The distance to the site's neighbours, maximum gap near the Fermi level, substitution energy and change in volume per atom in the following table were computed in the unnamed code with r2SCAN, for 11 point defects in crystals that contain scandium.

```
crystal	crystal structure	defect	mean distance to neighbours (Å)	max. gap near the Fermi level (eV)	substitution energy (eV)	change in volume (%)
YScInN3	Imm2	Ti-doped, cell of 54 atoms	2.23	1.509	-3.09	-0.9
ScAlIn2N4	P2/m	Sn-doped, −1% biaxial strain in the (001) plane, cell of 32 atoms	2.21	1.513	1.55	0.7
Y2ScAlN4	R-3m	O-doped, cell of 32 atoms	2.35	0.748	-3.02	-0.3
YScSiO5	C2	F-doped, cell of 32 atoms	1.68	4.717	2.22	1.6
ScInSi2O7	C2	Sn-doped, cell of 44 atoms	2.25	2.530	1.84	0.5
LiScS2	R-3m	P-doped, cell of 52 atoms	2.67	1.134	3.38	0.3
Y3Sc4N7	R3m	Sr-doped, cell of 42 atoms	2.53	0.512	3.98	1.0
ScAl2GaN4	Pm	Cd-doped, cell of 32 atoms	2.18	3.176	4.07	2.4
ScTaO4	P2/c	Ca-doped, cell of 24 atoms	2.29	4.482	4.32	3.2
ScAl2In3N6	P31m	Mg-doped, cell of 36 atoms	2.07	1.933	-0.07	-1.1
ScV2AgO7	C2	Mo-doped, cell of 33 atoms	1.82	1.641	2.46	0.5
```

Ca-doped ScTaO4 has the largest change in volume per atom in the table, 3.2 %, and Mg-doped ScAl2In3N6 the smallest, -1.1 %. There is a general tendency for the change in volume per atom and the substitution energy to rise together, though not in every case.

This does not hold for Sn-doped ScAlIn2N4 and P-doped LiScS2. Although Sn-doped ScAlIn2N4 has a larger change in volume per atom, 0.7 % against 0.3 %, its substitution energy of 1.55 eV is lower than the 3.38 eV of P-doped LiScS2. On average, the change in volume per atom is -0.2 % for the 4 crystals that contain indium and 1.2 % for the remaining ones. The defects are neutral, and their energies are for atoms exchanged with the pure elements.